The table lists 15 crystals of space group Imm2 together with their minimum direct gaps, as calculated with PBE in GPAW 26.7.0. For the geometry, we relied on structures relaxed earlier with PBEsol. The mean atomic mass is not a calculated result. It follows directly from the formula.

```
crystal      minimum direct gap (eV)  mean atomic mass (u)
LaYAl2O6                        4.20                  37.8
SrHfAl2O6                       4.09                  41.6
Al2Ga3N5                        2.69                  33.3
SrTi2PbO6                       2.24                  48.7
BaTi2SnO6                       1.87                  44.8
Al2Ga3P5                        1.73                  41.8
Al2GaAsP2                       1.57                  43.4
Al4GaAs5                        1.50                  55.2
Mg2HgSeS2                       1.47                  65.4
Al2Ga3As5                       1.06                  63.8
Ga5As3P2                        1.04                  63.5
Si5Sn                           0.58                  43.2
Cd3TeSeS                        0.55                  96.0
AlB2Sb3                         0.49                  69.0
Sc2GeTe2Se2                     0.30                  82.2
```

As a rough rule here, the larger the minimum direct gap, the lower the mean atomic mass. The trend does not hold for Al4GaAs5 compared with Si5Sn. With 1.50 eV against 0.58 eV, Al4GaAs5 has the larger minimum direct gap, but its mean atomic mass of 55.2 u is higher than that of Si5Sn, which is 43.2 u. The series Al2Ga3N5 2.69 eV, Al2Ga3P5 1.73 eV, Al2Ga3As5 1.06 eV changes one element down a group, and the minimum direct gap goes down every time.